The table below lists the band gap, minimum optical phonon frequency, maximum zone-centre phonon frequency without LO shift and mean nearest-neighbour distance of 14 crystals that contain yttrium, calculated with PBE in the unnamed plane-wave code.

```
crystal    structure  band gap (eV)  min. optical phonon at Γ (cm⁻¹)  max. phonon at Γ, no LO shift (cm⁻¹)  mean nearest-neighbour distance (Å)
YAlO3           Imma            4.4                            111.2                                 733.8                                1.974
YScO3            R32            4.3                            156.4                                 589.0                                2.162
CsYWMoO8        P3m1            4.2                             30.8                                 964.8                                1.950
YScO3         I4/mcm            3.0                           -248.8                                 791.7                                2.111
LuYSc2O6      P4/mmm            2.5                           -223.1                                 788.4                                2.166
YAl2N3          P3m1            2.1                             81.5                                 757.7                                1.960
YTlO3            R32            1.1                             92.8                                 528.4                                2.245
Y2ScInN4        R-3m            0.9                             87.4                                 567.5                                2.364
Ca2YInTe5       P2_1            0.8                             25.0                                 203.6                                2.984
YScAlN3         Imm2            0.6                           -231.8                                 590.5                                2.168
YSc4AlN6          C2            0.3                            101.6                                 640.8                                2.209
YGa5Co        P4/mmm            0.0                             84.1                                 244.9                                2.623
YRh3C          Pm-3m            0.0                            113.2                                 327.1                                2.259
KYAg8           C2/m            0.0                             13.4                                 167.4                                2.879
```

Ca2YInTe5 came out with the largest mean nearest-neighbour distance, 2.984 Å. At the other end, CsYWMoO8 gave 1.950 Å. Crystals with a larger mean nearest-neighbour distance generally had a lower maximum zone-centre phonon frequency without LO shift. The trend did not hold for YScO3 (I4/mcm) compared with YAl2N3. Although YScO3 (I4/mcm) had the larger mean nearest-neighbour distance (2.111 Å versus 1.960 Å), its maximum zone-centre phonon frequency without LO shift (791.7 cm⁻¹) was higher than that of YAl2N3 (757.7 cm⁻¹).

Imaginary phonon frequencies were entered in the table as negative values. Each of these meant that the structure was not stable in the form that was computed.